### Table of elastic constant C44, mean nearest-neighbour distance and elastic constant C11 for crystals of space group P4/mmm

For 13 crystals of space group P4/mmm, the elastic constant C44, mean nearest-neighbour distance and elastic constant C11 were calculated with MACE-MPA-0, using MACE 0.3.16, and are given in the following table.

```
crystal,C44 (GPa),mean nearest-neighbour distance (Å),C11 (GPa)
Nb2MnFe,63,2.6517,327
CoNiW2,90,2.5576,240
Al6Co5Rh,132,2.4837,313
CdSnSeS,16,2.8641,71
BaPbO2,34,2.6897,118
TiAlIr2,93,2.6738,381
Al2CoPt,96,2.5897,299
Ta2Al5Ru,73,2.6891,219
FeCoIr6,232,2.6941,522
Fe2CoNi8Pd,129,2.5021,285
CrIr,196,2.6463,484
Ni2PdPt,117,2.6301,305
Mg4As2Te,15,2.7810,86
```

With respect to the elastic constant C44, the extremes are FeCoIr6 at 232 GPa and Mg4As2Te at 15 GPa. The elastic constant C44 and the elastic constant C11 tend to rise together across the table. A counterexample is provided by Fe2CoNi8Pd and Nb2MnFe. The elastic constant C44 is 129 GPa for Fe2CoNi8Pd and 63 GPa for Nb2MnFe, so that of Fe2CoNi8Pd is higher. The elastic constant C11 is 285 GPa for Fe2CoNi8Pd and 327 GPa for Nb2MnFe, so that of Fe2CoNi8Pd is lower. Of the crystals listed, 3 contain iridium. Their mean elastic constant C44 is 174 GPa, while that of the others is 76 GPa.